Calculated band gap and ionisation energy (method LDA, code CP2K) are tabulated for 17 films that contain sulfur.

| crystal | crystal structure | film | band gap (eV) | ionisation energy (eV) |
|---|---|---|---|---|
| CdZnS2(11-20) | P3m1 | 5.9 Å | 2.223 | 6.2 |
| ZrSO(001) | P2_13 | 5.6 Å | 2.215 | 5.7 |
| KSClO3(001) | – | 7 Å, S at the surface | 2.180 | 5.9 |
| Ti2SO3(001) | – | 9 Å, S at the surface | 1.847 | 7.2 |
| Ga2S3(010) | Cc | 9.5 Å | 1.785 | 6.1 |
| Ti3SO5(001) | – | 14 Å, S at the surface | 1.742 | 7.2 |
| Cd2SeS(11-20) | P3m1 | 8.4 Å | 1.669 | 6.1 |
| HgSO4(100) | Pmn2_1 | 16.4 Å | 1.391 | 7.8 |
| CdPbSeS(11-20) | R3m | 8.0 Å | 1.389 | 5.1 |
| PbSnS2(110) | P4/mmm | 5.9 Å | 1.327 | 4.6 |
| Cd3Se2S(10-10) | – | 11 Å, S at the surface | 1.166 | 6.0 |
| CdHgSeS(11-20) | R3m | 6.3 Å | 1.106 | 5.6 |
| Zn3Hg2SeS4(010) | Imm2 | 5.9 Å | 1.066 | 5.4 |
| ZnS(10-10) | P6_3mc | 7.7 Å | 0.900 | 5.0 |
| Hg2TeS(11-20) | R3m | 6.6 Å | 0.808 | 5.3 |
| SnS(010) | Pnma | 6.0 Å | 0.727 | 5.2 |
| Pb5SeS4(110) | I4/mmm | 8.8 Å | 0.718 | 4.6 |

Across the table, band gap and ionisation energy largely rise together. Compare ZrSO(001) and HgSO4(100): band gap 2.215 eV and 1.391 eV, ionisation energy 5.7 eV and 7.8 eV. Despite the larger band gap, ZrSO(001) has the lower ionisation energy.